## Mean nearest-neighbour distance, surface energy, density of states near the Fermi level and work function of films with (110) faces

The table lists the mean nearest-neighbour distance, surface energy, density of states near the Fermi level and work function of 14 films with (110) faces, all calculated with PBE in GPAW 26.7.0.

<table>
<tr><th>crystal</th><th>crystal structure</th><th>film</th><th>mean nearest-neighbour distance (Å)</th><th>surface energy (J/m²)</th><th>DOS within 0.2 eV of the Fermi level (states/eV per atom)</th><th>work function (eV)</th></tr>
<tr><td>Ca(110)</td><td>fcc</td><td>7.8 Å</td><td>3.7890</td><td>0.529</td><td>1.360</td><td>2.760</td></tr>
<tr><td>LuPtBi(110)</td><td>half-Heusler</td><td>11.8 Å</td><td>2.8253</td><td>0.995</td><td>0.192</td><td>3.775</td></tr>
<tr><td>TiSnTe4(110)</td><td>Imma</td><td>11.4 Å</td><td>2.7471</td><td>0.121</td><td>0.482</td><td>4.744</td></tr>
<tr><td>LiAg2Ge(110)</td><td>Heusler</td><td>9.1 Å</td><td>2.7358</td><td>0.655</td><td>0.332</td><td>4.201</td></tr>
<tr><td>YRuBi(110)</td><td>half-Heusler</td><td>9.4 Å</td><td>2.7289</td><td>0.845</td><td>1.074</td><td>3.548</td></tr>
<tr><td>Mo(110)</td><td>bcc</td><td>6.6 Å</td><td>2.6711</td><td>2.928</td><td>1.040</td><td>4.668</td></tr>
<tr><td>MnGa(110)</td><td>P4/mmm</td><td>9.6 Å</td><td>2.6295</td><td>1.414</td><td>0.677</td><td>4.532</td></tr>
<tr><td>LiGa2Ru(110)</td><td>Heusler</td><td>4.3 Å</td><td>2.5633</td><td>0.909</td><td>0.579</td><td>3.805</td></tr>
<tr><td>AlRh(110)</td><td>CsCl type</td><td>8.5 Å</td><td>2.5622</td><td>1.786</td><td>0.427</td><td>4.806</td></tr>
<tr><td>V(110)</td><td>bcc</td><td>8.5 Å</td><td>2.4958</td><td>2.377</td><td>1.654</td><td>4.762</td></tr>
<tr><td>AlCo(110)</td><td>CsCl type</td><td>12.1 Å</td><td>2.4449</td><td>2.126</td><td>0.537</td><td>4.872</td></tr>
<tr><td>Fe3Si(110)</td><td>Fm-3m</td><td>5.9 Å</td><td>2.4200</td><td>2.197</td><td>0.975</td><td>4.774</td></tr>
<tr><td>NiCuRu(110)</td><td>I4mm</td><td>3.7 Å</td><td>2.4129</td><td>2.085</td><td>1.538</td><td>4.848</td></tr>
<tr><td>LaB5P(110)</td><td>P4mm</td><td>8.9 Å</td><td>1.8669</td><td>1.895</td><td>0.300</td><td>3.934</td></tr>
</table>

Ca(110) has the largest mean nearest-neighbour distance in the table, 3.7890 Å, while LaB5P(110) has the smallest, 1.8669 Å. Surface energy and mean nearest-neighbour distance roughly move against each other: where the surface energy is higher, the mean nearest-neighbour distance is mostly smaller. Compare Mo(110) and LaB5P(110). The surface energy of Mo(110) is higher (2.928 J/m² against 1.895 J/m²), but its mean nearest-neighbour distance is larger (2.6711 Å against 1.8669 Å). V(110) and NiCuRu(110) likewise go against the tendency. Although V(110) has a higher surface energy than NiCuRu(110) (2.377 J/m² and 2.085 J/m²), the mean nearest-neighbour distance of V(110) is larger (2.4958 Å and 2.4129 Å).